### Crystals of space group P4/mmm: calculated elastic constant C13, bulk modulus and volume per atom

This table gives elastic constant C13, bulk modulus and volume per atom for 16 crystals of space group P4/mmm. The values are not measured. They were calculated with SevenNet-0, using SevenNet 0.13.0.

```
crystal      C13 (GPa)  bulk modulus (GPa)  volume per atom (Å³)
Rb2IBr            5.55                12.6                 40.95
Sr2TiNbS6        31.64                61.2                 21.90
WMoO6            43.71               215.5                 14.34
LaLuSn6          51.57                55.6                 26.77
Sr2ZrMnO6        73.85               137.8                 13.41
Sr2ScNbO6        74.85               145.5                 13.78
Zr2Hf2C          77.19               134.8                 19.31
BaLaNi2O6        87.22               126.7                 12.18
Sr2HfTiO6        93.04               167.5                 13.28
VRuSi4           95.08               143.5                 14.84
La2VAlO6        101.69               166.5                 11.76
TiPd            143.07               147.7                 15.77
MnIr            163.76               214.3                 12.98
TiNbCo6         168.17               190.1                 11.87
ZrNbV2N4        212.41               335.4                 10.41
Ti2Ta2NbIr5     235.49               253.9                 15.80
```

Among these crystals, the elastic constant C13 ranges from 5.55 GPa for Rb2IBr to 235.49 GPa for Ti2Ta2NbIr5. When the crystals are compared by elastic constant C13, those with a higher elastic constant C13 mostly also have a higher bulk modulus. VRuSi4 and WMoO6 do not follow this tendency. VRuSi4 has the higher elastic constant C13 (95.08 GPa against 43.71 GPa), but its bulk modulus is lower (143.5 GPa against 215.5 GPa). The 5 crystals that contain niobium have a mean elastic constant C13 of 144.51 GPa. The mean for the other crystals is 85.07 GPa.